# Crystals of four elements: maximum zone-centre phonon frequency without LO shift, longitudinal speed of sound and minimum optical phonon frequency

Here are the calculated maximum zone-centre phonon frequency without LO shift, longitudinal speed of sound and minimum optical phonon frequency of 8 crystals of four elements. Method: PBE+D3(BJ), run in the unnamed plane-wave code.

\begin{tabular}{lrrrr}
\hline
crystal & structure & max. phonon at Γ, no LO shift (cm⁻¹) & longitudinal speed of sound (km/s) & min. optical phonon at Γ (cm⁻¹) \\
\hline
SrHgPBr & Pmm2 & 330.0 & 2.71 & 41 \\
Al2PBrCl2 & P2/m & 538.9 & 3.11 & 17 \\
Li3AgAuH5 & Imm2 & 1289.5 & 3.29 & 32 \\
YBiS2O & P4/nmm & 515.3 & 4.38 & 30 \\
ScInCS & P3m1 & 616.0 & 4.67 & 77 \\
ScInSiS & P3m1 & 321.6 & 4.68 & 81 \\
Ba2NbAlO6 & Fm-3m & 751.2 & 6.83 & 134 \\
Mg2SiSnO6 & R3 & 692.8 & 7.79 & 194 \\
\hline
\end{tabular}

The longitudinal speed of sound is highest for Mg2SiSnO6, with 7.79 km/s, and lowest for SrHgPBr, with 2.71 km/s. The minimum optical phonon frequency and the longitudinal speed of sound mostly go together: a higher minimum optical phonon frequency usually means a higher longitudinal speed of sound. SrHgPBr and YBiS2O break the trend. With 41 cm⁻¹, the minimum optical phonon frequency of SrHgPBr is higher than the 30 cm⁻¹ of YBiS2O. The longitudinal speed of sound of SrHgPBr is lower, though: 2.71 km/s against 4.38 km/s.

Not all of these crystals may be possible to make. Some are known only from calculations.